This brief covers 13 crystals that contain molybdenum. Their density, mean nearest-neighbour distance and formation energy were calculated with PBE, run in VASP 6.6.1. The mean atomic mass is not a calculated result but follows from the formula. Volumes from PBE tend to be a little larger than measured ones, which makes densities slightly low.

| crystal | density (g/cm³) | mean atomic mass (u) | mean nearest-neighbour distance (Å) | formation energy (eV/atom) |
|---|---|---|---|---|
| IrMo (Pmma) | 15.98 | 144.09 | 2.7292 | -0.340 |
| TaNiWMo (F-43m) | 14.06 | 129.86 | 2.7112 | 0.073 |
| IrMo3 (Pm-3n) | 12.82 | 120.02 | 2.5694 | -0.101 |
| WMo3 (Fm-3m) | 12.32 | 117.92 | 2.7437 | -0.007 |
| W5Mo3N8 (Cm) | 13.39 | 82.44 | 2.1622 | -0.290 |
| W2Mo3N5 (P-6m2) | 11.72 | 72.56 | 2.1774 | -0.238 |
| ZrRu2MoN2 (P4mm) | 8.93 | 69.55 | 2.0739 | 0.200 |
| WMo5N6 (C2/m) | 10.24 | 62.30 | 2.1737 | -0.383 |
| TaMo5N6 (P-6m2) | 9.97 | 62.06 | 2.1893 | -0.451 |
| ZrVMo2Si4 (Pmm2) | 6.01 | 55.80 | 2.5594 | -0.276 |
| Ru2MoSi6 (Immm) | 6.41 | 51.84 | 2.4858 | -0.351 |
| WMoO5 (I4mm) | 4.74 | 51.40 | 1.8820 | -1.893 |
| TiTaAl9Mo (Fmm2) | 5.03 | 47.30 | 2.6942 | -0.353 |

On the whole, the density rises with the mean atomic mass. For IrMo3 and W5Mo3N8 the order is different: IrMo3 has the higher mean atomic mass (120.02 u versus 82.44 u), while its density (12.82 g/cm³) is lower than that of W5Mo3N8 (13.39 g/cm³). IrMo3 is less dense than W5Mo3N8 despite its heavier atoms, because they take up more room: 15.545 Å³ per atom against 10.222 Å³. Density is mean atomic mass over volume per atom, so the larger volume outweighs the extra mass. Values of density range from 4.74 g/cm³ for WMoO5 to 15.98 g/cm³ for IrMo.